I calculated the band gaps for 8 crystals of space group R-3m that contain nitrogen with PBEsol, using the unnamed code, and list the results below. Unlike the other columns, the mean atomic mass is fixed by the formula.

| crystal | band gap (eV) | mean atomic mass (u) |
|---|---|---|
| Zr3N4 | 1.0 | 47.1 |
| TaN | 0.0 | 97.5 |
| Nb2BiN | 0.0 | 102.2 |
| SrZrN2 | 0.2 | 51.7 |
| Ta2N | 0.0 | 125.3 |
| SrHfN2 | 0.2 | 73.5 |
| GeCN2 | 0.8 | 28.2 |
| Sr2NH | 1.8 | 47.6 |

Where the band gap is larger, the mean atomic mass tends to be lower. Sr2NH and GeCN2 go against this: Sr2NH has the larger band gap of the two (1.8 eV against 0.8 eV), yet its mean atomic mass is higher (47.6 u against 28.2 u).